This entry collects 7 crystals with the wurtzite structure. For each one, the lattice parameter c, volume per atom and minimum optical phonon frequency were calculated with CHGNet 0.3.0, and the runs were done in the chgnet package.

| crystal | c (Å) | volume per atom (Å³) | min. optical phonon at Γ (cm⁻¹) |
|---|---|---|---|
| LiF | 4.94 | 10.60 | 118 |
| LiCl | 6.36 | 21.57 | 58 |
| CdS | 6.92 | 26.23 | 31 |
| LiBr | 6.60 | 25.70 | 30 |
| InAs | 7.25 | 29.73 | 23 |
| LiI | 7.52 | 33.81 | 21 |
| CdTe | 7.69 | 36.56 | 16 |

Of all entries, LiF has the highest minimum optical phonon frequency (118 cm⁻¹) and CdTe has the lowest minimum optical phonon frequency (16 cm⁻¹). Crystals with a higher minimum optical phonon frequency tend to have a smaller lattice parameter c, though the trend has exceptions. There are exceptions, CdS among them. Its minimum optical phonon frequency (31 cm⁻¹) is higher than that of LiBr (30 cm⁻¹), while its lattice parameter c (6.92 Å) is larger than that of LiBr (6.60 Å). If you separate out the 4 crystals that contain lithium, their mean minimum optical phonon frequency comes to 57 cm⁻¹. The remaining crystals have a mean of 23 cm⁻¹.